### Crystals that contain calcium: formation energy and mean nearest-neighbour distance

Calculations with MACE-MPA-0 in MACE provided the formation energy and mean nearest-neighbour distance of 8 crystals that contain calcium, which are summarized in the table below. The mean atomic mass requires no calculation of the crystal. It is obtained from the formula alone.

| crystal | structure | mean atomic mass (u) | formation energy (eV/atom) | mean nearest-neighbour distance (Å) |
|---|---|---|---|---|
| CaCdPb | P-62m | 119.9 | -0.385 | 3.12 |
| Ca8Sb4H2O | I4/mmm | 55.0 | -1.260 | 2.62 |
| CaAl2Si2 | P-3m1 | 30.0 | -0.310 | 2.61 |
| Ca4P2O | I4/mmm | 34.0 | -1.708 | 2.55 |
| Ca2N | R-3m | 31.4 | -0.793 | 2.43 |
| Ca3GaN3 | P4/mmm | 33.1 | -0.739 | 2.11 |
| BaSrCaMgSn2O8 | P3m1 | 46.8 | -2.337 | 2.08 |
| CaSbCN | R3m | 47.0 | -0.259 | 1.75 |

Among these crystals, CaCdPb has the largest mean nearest-neighbour distance (3.12 Å), while CaSbCN has the smallest (1.75 Å). In this table, the mean nearest-neighbour distance and the mean atomic mass show no clear relation to each other.